The table holds density, volume per atom and band gap for 7 crystals that contain rubidium. The values come from r2SCAN+SOC calculations run in the unnamed code. The formula alone determines the mean atomic mass given in the table.

| crystal | structure | density (g/cm³) | volume per atom (Å³) | band gap (eV) | mean atomic mass (u) |
|---|---|---|---|---|---|
| CsRbBr2 | P4/mmm | 4.2 | 37.782 | 4.91 | 94.55 |
| RbBr | CsCl type | 3.9 | 35.175 | 4.79 | 82.69 |
| RbBiO2 | R-3m | 7.3 | 18.624 | 0.77 | 81.61 |
| RbBiTe2 | P6_3/mmc | 5.8 | 39.433 | 0.68 | 137.41 |
| Rb2LiAu3 | P-3m1 | 6.6 | 32.094 | 0.26 | 128.13 |
| RbLi2Au3 | P-3m1 | 8.4 | 22.711 | 0.00 | 115.04 |
| RbTlTe2 | P6_3/mmc | 6.0 | 37.936 | 0.00 | 136.26 |

On the whole, sorting by mean atomic mass also sorts by volume per atom, with some departures. Compare Rb2LiAu3 with CsRbBr2: mean atomic mass 128.13 u against 94.55 u, volume per atom 32.094 Å³ against 37.782 Å³. The mean atomic mass of Rb2LiAu3 is higher, yet its volume per atom is smaller. Of all entries, RbBiTe2 has the largest volume per atom, at 39.433 Å³, and RbBiO2 the smallest, at 18.624 Å³. RbBr and RbBiO2 have nearly the same mean atomic mass (82.69 u and 81.61 u) but clearly different volume per atom (35.175 Å³ and 18.624 Å³).